Work function, maximum atomic spin moment and mean nearest-neighbour distance of films with (100) faces

The table lists the work function, maximum atomic spin moment and mean nearest-neighbour distance of 9 films with (100) faces, calculated with PBEsol in the unnamed code.

| crystal | crystal structure | film | work function (eV) | max. spin moment of an atom (μB) | mean nearest-neighbour distance (Å) |
|---|---|---|---|---|---|
| LaFeSi(100) | P4/nmm | 6.1 Å | 2.705 | 1.3 | 2.451 |
| Th5Mn4Pd6Si10(100) | – | 10 Å, Mn at the surface | 3.995 | 2.7 | 2.538 |
| MnGaNi2(100) | I4/mmm | 3.7 Å | 4.391 | 3.7 | 2.408 |
| CoRuSiGe(100) | – | 14 Å, Ge at the surface | 4.408 | 0.6 | 2.326 |
| Ni5Pd(100) | – | 8 Å, Ni at the surface | 4.660 | 0.8 | 2.390 |
| Ti3Cr2N5(100) | C2/m | 16.7 Å | 4.814 | 1.9 | 1.979 |
| FeP(100) | Pnma | 10.2 Å | 5.021 | 1.1 | 2.199 |
| VO2(100) | Pnma | 18.5 Å | 5.681 | 0.9 | 1.829 |
| Mg3Fe3Cl2F10(100) | – | 10 Å, Cl at the surface | 6.080 | 3.5 | 2.051 |

Across these crystals, the maximum atomic spin moment does not follow the mean nearest-neighbour distance in any clear way. Compare MnGaNi2(100) and Ni5Pd(100): similar mean nearest-neighbour distances (2.408 Å, 2.390 Å), clearly different maximum atomic spin moments (3.7 μB, 0.8 μB).